### The formation energy, volume per atom and density of states near the Fermi level of crystals that contain cobalt from calculation

For 9 crystals that contain cobalt, the formation energy, volume per atom and density of states near the Fermi level listed in the table are results of calculations carried out with VASP at the LAK level.

```
crystal,structure,formation energy (eV/atom),volume per atom (Å³),DOS within 0.2 eV of the Fermi level (states/eV per atom)
CoSn,NiAs type,0.4322,17.6,0.8
CoPdSi4,P4/mmm,-0.0925,14.3,0.2
Ta2Co3Ru3,Pmmm,-0.0141,13.7,1.0
CoIrRuW,Pmmm,-0.0269,13.7,0.4
CoPdSi2,Pmc2_1,-0.2536,13.4,0.3
Co2WMo,Cmmm,0.3611,13.3,0.6
CoRuSiGe,P4mm,-0.0084,13.1,0.5
CoNiSi4,P4/mmm,-0.2298,12.9,0.2
CoNiSiGe,Pmm2,-0.0177,12.2,0.5
```

A mean density of states near the Fermi level of 0.3 states/eV per atom is found for the 5 crystals that contain silicon, whereas the others reach an average of 0.7 states/eV per atom. The data suggest that the density of states near the Fermi level is generally higher in crystals whose formation energy is higher. One pair that goes against it is Co2WMo and Ta2Co3Ru3. Although Co2WMo has the higher formation energy, 0.3611 eV/atom compared with -0.0141 eV/atom, its density of states near the Fermi level of 0.6 states/eV per atom is lower than the 1.0 states/eV per atom of Ta2Co3Ru3.